Listed below are 13 crystals that contain arsenic with their shear modulus and maximum zone-centre phonon frequency without LO shift. All values were calculated with PBE+D3(BJ), using CP2K 2026.2.

```
crystal,shear modulus (GPa),"max. phonon at Γ, no LO shift (cm⁻¹)"
AgAsS2 (R-3m),28.90,269
Al3As2P (P3m1),43.67,435
Al4AsP3 (R3m),46.71,467
AlBSbAs (R3m),55.81,597
AlIn2As3 (P3m1),29.57,353
Al4AsP3 (Amm2),46.75,438
Al2AsP (Pmn2_1),45.22,436
AlInAs2 (P-4m2),32.53,351
Al2SbAs (R3m),34.90,362
Al2AsP (R3m),45.09,426
BAs (zinc blende),130.67,697
Al5Sb3As2 (I-4m2),33.93,361
B2SbAs (P-4m2),104.58,675
```

The lowest shear modulus is that of AgAsS2, 28.90 GPa. The highest is that of BAs, 130.67 GPa. A higher maximum zone-centre phonon frequency without LO shift tends to go with a higher shear modulus, though not in every case. Al3As2P and Al2AsP (R3m) are an exception. The maximum zone-centre phonon frequency without LO shift of Al3As2P, 435 cm⁻¹, exceeds that of Al2AsP (R3m), 426 cm⁻¹, yet the shear modulus of Al3As2P is lower: 43.67 GPa against 45.09 GPa. Taking the 3 crystals that contain boron, the shear modulus averages 97.02 GPa, against 38.73 GPa for the remainder.